**Crystals that contain selenium: mean nearest-neighbour distance, transverse speed of sound, shear modulus and band gap**

In this table, 14 crystals that contain selenium appear with their mean nearest-neighbour distance, transverse speed of sound, shear modulus and band gap. None of the numbers were measured. All were calculated with PBEsol in the unnamed code.

| crystal | mean nearest-neighbour distance (Å) | transverse speed of sound (km/s) | shear modulus (GPa) | band gap (eV) |
|---|---|---|---|---|
| NaH3SeO5 (Cc) | 1.3841 | 2.1 | 11.6 | 3.81 |
| AlAgSiTeSe3 (P1) | 2.3960 | 2.0 | 19.8 | 1.75 |
| Sc3AgAs2Se2 (P-4m2) | 2.5854 | 1.2 | 6.3 | 1.01 |
| Cd3Te2Se (I-4m2) | 2.7311 | 1.6 | 14.4 | 0.48 |
| ZrHfSe4 (P2_1/m) | 2.6782 | 2.1 | 33.2 | 0.41 |
| Zn6TeSeS4 (P3m1) | 2.3509 | 2.5 | 30.9 | 0.17 |
| SnSe2 (Pbca) | 2.5850 | 0.8 | 3.4 | 0.00 |
| Zr6TeSe5 (P-62m) | 2.7225 | 3.2 | 75.9 | 0.00 |
| GeSe (rock salt) | 2.7803 | 2.9 | 50.0 | 0.00 |
| AlIn3Se4 (Pm-3m) | 2.8650 | 1.4 | 11.8 | 0.00 |
| BaAg2GeSe4 (I222) | 2.5413 | 1.6 | 14.3 | 0.00 |
| In2SeS (P4/mmm) | 2.8365 | 1.8 | 20.7 | 0.00 |
| Ti5Se4 (I4/m) | 2.5816 | 3.0 | 52.2 | 0.00 |
| InCuSe2 (I-42d) | 2.4491 | 2.0 | 22.8 | 0.00 |

Of all entries, Zr6TeSe5 has the highest transverse speed of sound (3.2 km/s) and SnSe2 the lowest (0.8 km/s). Across the table, a higher transverse speed of sound is mostly found in crystals whose shear modulus is higher. One exception is In2SeS: its shear modulus is higher than that of NaH3SeO5 (20.7 GPa against 11.6 GPa), yet its transverse speed of sound is lower, at 1.8 km/s against 2.1 km/s.